Below, 13 crystals of space group Cmc2_1 are listed together with their volume per atom and lattice parameter c. All values were obtained from calculations with CHGNet 0.3.0 in the chgnet package.

| crystal | volume per atom (Å³) | c (Å) |
|---|---|---|
| Al2InP3 | 22.22 | 6.5235 |
| LaTaO4 | 14.11 | 5.6754 |
| BaZnF4 | 15.76 | 5.9642 |
| Si2N2O | 12.18 | 4.9013 |
| MgSn2O3 | 17.59 | 5.8939 |
| GaB2P3 | 14.36 | 5.6235 |
| WP2 | 15.06 | 5.1729 |
| NaSi2N3 | 10.82 | 4.9317 |
| LaTaN2F2 | 15.21 | 6.2315 |
| Al2GaN3 | 10.97 | 5.0760 |
| ScTaO4 | 13.04 | 5.2433 |
| Al3PN2 | 13.30 | 5.2764 |
| AlGaInN3 | 12.59 | 5.3170 |

A general tendency is observed for the lattice parameter c and the volume per atom to rise together. One departure is seen for AlGaInN3, whose lattice parameter c of 5.3170 Å is larger than the 5.1729 Å of WP2, while its volume per atom of 12.59 Å³ is smaller than the 15.06 Å³ of WP2. A further exception is formed by LaTaN2F2 and MgSn2O3: LaTaN2F2 has the larger lattice parameter c of the two (6.2315 Å against 5.8939 Å), yet its volume per atom is smaller than that of MgSn2O3 (15.21 Å³ against 17.59 Å³).